# Density and mean nearest-neighbour distance of crystals of space group P-62m

The table holds calculated density and mean nearest-neighbour distance. It covers 16 crystals of space group P-62m. The calculations used PBE in VASP. Unlike the other columns, the mean atomic mass follows from the formula.

\begin{tabular}{lrrr}
\hline
crystal & mean atomic mass (u) & density (g/cm³) & mean nearest-neighbour distance (Å) \\
\hline
ScHf5 & 156.2 & 11.488 & 3.13 \\
Ta2VN3 & 75.8 & 11.457 & 2.01 \\
HfRhSi & 103.2 & 10.825 & 2.58 \\
YInAu & 133.6 & 9.542 & 2.94 \\
NbRuB & 68.3 & 9.181 & 2.36 \\
Zr3Ag4Ge2 & 94.5 & 8.320 & 2.72 \\
ScRuP & 59.0 & 6.511 & 2.53 \\
YGaSn & 92.4 & 6.468 & 2.82 \\
ZrZnP & 62.5 & 6.384 & 2.55 \\
CaAgAs & 74.3 & 5.653 & 2.85 \\
V4P2C & 39.7 & 5.561 & 2.13 \\
Ti6Si2C & 39.5 & 4.612 & 2.47 \\
Cs3NbAl2Ge3 & 84.8 & 3.977 & 3.03 \\
Cs5NaSe3 & 102.7 & 3.544 & 3.29 \\
Sr2H3NO6 & 24.0 & 3.424 & 1.35 \\
CaMgCuS3 & 37.4 & 2.948 & 2.40 \\
\hline
\end{tabular}

There is a positive tendency. Where the mean nearest-neighbour distance is larger, the mean atomic mass is mostly higher too. An exception: ScRuP has a larger mean nearest-neighbour distance than Ta2VN3 (2.53 Å against 2.01 Å). Its mean atomic mass is lower all the same (59.0 u against 75.8 u). Of all entries, Cs5NaSe3 has the largest mean nearest-neighbour distance: 3.29 Å. At the other end is Sr2H3NO6, with 1.35 Å. Volumes from PBE tend to be slightly too large. So the densities are slightly too low.